Electron affinity, ionisation energy and band gap of films that contain selenium: calculated values

For 6 films that contain selenium, the electron affinity, ionisation energy and band gap were calculated with revPBE, using SIESTA 5.4.2. The results are collected in the following table. The crystal structures had been relaxed beforehand with PBEsol.

| crystal | crystal structure | film | electron affinity (eV) | ionisation energy (eV) | band gap (eV) |
|---|---|---|---|---|---|
| Tl3AsSe3(11-20) | R3m | 4.9 Å | 2.45 | 4.27 | 1.823 |
| Mg6Te5Se(10-10) | P-3m1 | 7.1 Å | 2.77 | 3.90 | 1.127 |
| Pb5Te3Se2(010) | C2/m | 9.5 Å | 3.49 | 4.36 | 0.867 |
| Cd3TeSeS(11-20) | P3m1 | 8.7 Å | 3.78 | 5.48 | 1.706 |
| Pb4TeSe3(100) | C2/m | 7.1 Å | 4.58 | 4.90 | 0.326 |
| Zr2SeO3(100) | – | 10 Å, Se at the surface | 4.86 | 5.60 | 0.736 |

The values of the electron affinity spanned the range between Tl3AsSe3(11-20), with 2.45 eV, and Zr2SeO3(100), with 4.86 eV. The electron affinity and the ionisation energy went largely together: a larger electron affinity usually came with a higher ionisation energy. This did not hold for Mg6Te5Se(10-10) and Tl3AsSe3(11-20). The electron affinity of Mg6Te5Se(10-10) was larger (2.77 eV against 2.45 eV), while its ionisation energy was lower (3.90 eV against 4.27 eV).